For 9 crystals with the cubic perovskite structure, the density and lattice parameter a given here come from HSE06 calculations run in VASP. Values of mean atomic mass come from the chemical formula rather than from the calculations.

| crystal | density (g/cm³) | a (Å) | mean atomic mass (u) |
|---|---|---|---|
| KMgF3 | 3.1 | 4.002 | 24.08 |
| SrSnS3 | 4.1 | 4.982 | 60.50 |
| BaTiS3 | 4.2 | 4.794 | 56.28 |
| NaNbO3 | 4.5 | 3.930 | 32.78 |
| KNbSe3 | 4.7 | 5.074 | 73.78 |
| SrSnSe3 | 5.1 | 5.260 | 88.65 |
| TlPbBr3 | 5.2 | 5.913 | 130.26 |
| SrGeO3 | 6.3 | 3.801 | 41.65 |
| PbGeO3 | 9.7 | 3.834 | 65.57 |

Among these crystals, the largest lattice parameter a belongs to TlPbBr3 and the smallest lattice parameter a to SrGeO3. As a rule, though not strictly, lattice parameters a and mean atomic masses rise together in this table. The tendency does not hold for KMgF3 and SrGeO3. With a larger lattice parameter a (4.002 Å against 3.801 Å), KMgF3 still has a lower mean atomic mass (24.08 u against 41.65 u). For the 3 crystals that contain oxygen, the mean lattice parameter a comes to 3.855 Å, while the other crystals give 5.004 Å.